### Calculated density, elastic constant C12 and volume per atom of crystals of three elements

Using Quantum ESPRESSO 7.5 with vdW-DF3-opt2, we computed the density, elastic constant C12 and volume per atom for a set of 11 crystals of three elements, listed in the table that follows.

```
crystal     structure  density (g/cm³)  C12 (GPa)  volume per atom (Å³)
PtIrSi   half-Heusler            15.28     139.19                15.052
GaInS3       P6_3/mmc             4.36      77.75                21.364
Y3MgO           Pm-3m             4.61      42.96                22.107
InNi2Cu        P4/mmm             9.48     116.82                12.956
La3MgO          Pm-3m             5.76      36.34                26.346
GaAgSe2         P-4m2             5.57      30.03                24.999
ScAlO3            R3c             4.03     173.49                 9.882
GaInSe3      P6_3/mmc             5.60      66.28                24.977
GaAgTe2         P-4m2             5.81      29.81                30.929
TiPtGe   half-Heusler             9.98     134.34                17.511
InNiSb   half-Heusler             8.06      58.51                20.278
```

Among these crystals, ScAlO3 has the highest elastic constant C12, at 173.49 GPa, while GaAgTe2 has the lowest elastic constant C12, at 29.81 GPa. On the whole, the elastic constant C12 and the volume per atom run against each other: where the elastic constant C12 is higher, the volume per atom tends to be smaller. An exception to this trend shows up with PtIrSi and InNi2Cu. Although PtIrSi has the higher elastic constant C12 of the two (139.19 GPa against 116.82 GPa), its volume per atom is larger, at 15.052 Å³ against 12.956 Å³. The 4 crystals that contain gallium have a mean elastic constant C12 of 50.97 GPa, compared with 100.24 GPa for the rest.